## Elastic constant C33 and elastic constant C12 across crystals that contain zinc

This entry covers 10 crystals that contain zinc. Their elastic constant C33 and elastic constant C12 come from PET-OMAD-S calculations run in UPET.

| crystal | C33 (GPa) | C12 (GPa) |
|---|---|---|
| ZnSiAsP (P3m1) | 153.30 | 56.2 |
| CaZn2Ga2 (P4/nmm) | 98.38 | 31.7 |
| Zn3Cd3HgSe7 (R3m) | 98.03 | 39.5 |
| ZnInAsTe (R3m) | 94.35 | 34.0 |
| Zn2AlAgSe4 (I-42m) | 80.23 | 51.5 |
| SrZn2Sb2 (P-3m1) | 70.16 | 27.5 |
| ZnCd2HgSe4 (P-4m2) | 68.14 | 31.0 |
| ZnAlGaSe4 (I-4) | 68.14 | 27.0 |
| K4ZnAs2 (R-3m) | 37.51 | 9.3 |
| Li6MgZn (P4/mmm) | 22.86 | 3.7 |

As a rule, the elastic constant C33 and the elastic constant C12 go up together here, though not in every case. CaZn2Ga2 and Zn2AlAgSe4 go against this: CaZn2Ga2 has an elastic constant C33 of 98.38 GPa and Zn2AlAgSe4 one of 80.23 GPa, but the elastic constant C12 is 31.7 GPa for CaZn2Ga2 and 51.5 GPa for Zn2AlAgSe4, so that of CaZn2Ga2 is lower. Looking at the elastic constant C12, Li6MgZn is at the low end of the table with 3.7 GPa and ZnSiAsP at the high end with 56.2 GPa.